# Mean nearest-neighbour distance and density in crystals that contain rubidium

The table lists the mean nearest-neighbour distance and density of 14 crystals that contain rubidium, calculated with PBEsol in Quantum ESPRESSO. The mean atomic mass is determined by the formula and requires no calculation.

| crystal | structure | mean atomic mass (u) | mean nearest-neighbour distance (Å) | density (g/cm³) |
|---|---|---|---|---|
| Cs3RbI4 | Pm-3m | 123.97 | 3.7813 | 3.8 |
| Rb4I3Cl | Pm-3m | 94.75 | 3.5772 | 3.4 |
| RbBr | P6_3/mmc | 82.69 | 3.3593 | 2.8 |
| Rb4PCl | P-6m2 | 68.05 | 3.3312 | 3.2 |
| RbSrI3 | Pnma | 110.76 | 3.3181 | 4.3 |
| RbLiIBr | R3m | 74.80 | 3.0484 | 3.9 |
| RbHgBr3 | cubic perovskite | 105.15 | 2.9870 | 5.2 |
| RbLiNb2S6 | R32 | 47.06 | 2.4864 | 3.8 |
| Rb2LiMoF6 | Fm-3m | 38.78 | 2.2328 | 4.5 |
| RbCoF3 | cubic perovskite | 40.28 | 2.2072 | 4.9 |
| RbMgH3 | cubic perovskite | 22.56 | 2.2026 | 2.8 |
| Rb4SrMgZn2F12 | I4/mmm | 40.63 | 2.1988 | 4.4 |
| CsRbO2 | Imm2 | 62.59 | 2.1712 | 4.4 |
| RbAsF6 | R-3 | 34.30 | 1.9260 | 3.6 |

Where the mean nearest-neighbour distance is larger, the mean atomic mass is mostly higher too. Rb2LiMoF6 departs from this tendency: its mean nearest-neighbour distance is larger than that of CsRbO2 (2.2328 Å against 2.1712 Å), yet its mean atomic mass is lower (38.78 u against 62.59 u). Rb4PCl and RbSrI3 have nearly the same mean nearest-neighbour distance (3.3312 Å and 3.3181 Å) but clearly different values of mean atomic mass (68.05 u and 110.76 u).